# Minimum optical phonon frequency, formation energy and minimum direct gap, computed for crystals of three elements

This table covers 10 crystals of three elements. Their minimum optical phonon frequency, formation energy and minimum direct gap were calculated with PBEsol using Quantum ESPRESSO 7.5.

```
crystal                    min. optical phonon at Γ (cm⁻¹)  formation energy (eV/atom)  minimum direct gap (eV)
TaAlFe2 (Heusler)                                      216                      -0.477                     0.31
TiPdGe (half-Heusler)                                  208                      -0.668                     1.52
ZrPtGe (half-Heusler)                                  178                      -1.034                     1.87
TaIrSn (half-Heusler)                                  161                      -0.510                     1.54
Mg3AsP (Pmm2)                                          104                      -0.554                     1.18
SiP2O7 (P6_3/m)                                         91                      -2.420                     6.06
Ca2AuP (Heusler)                                        82                      -0.921                     0.39
LaGaO3 (cubic perovskite)                               67                      -2.731                     3.59
ZrHf3O8 (P-4m2)                                         40                      -3.600                     4.37
Rb2Sn2O3 (R-3m)                                         33                      -1.472                     0.95
```

In most cases, a crystal whose formation energy is higher also has a higher minimum optical phonon frequency. Compared with TiPdGe, TaIrSn has a higher formation energy, -0.510 eV/atom against -0.668 eV/atom. Even so, its minimum optical phonon frequency of 161 cm⁻¹ is lower than that of TiPdGe, 208 cm⁻¹.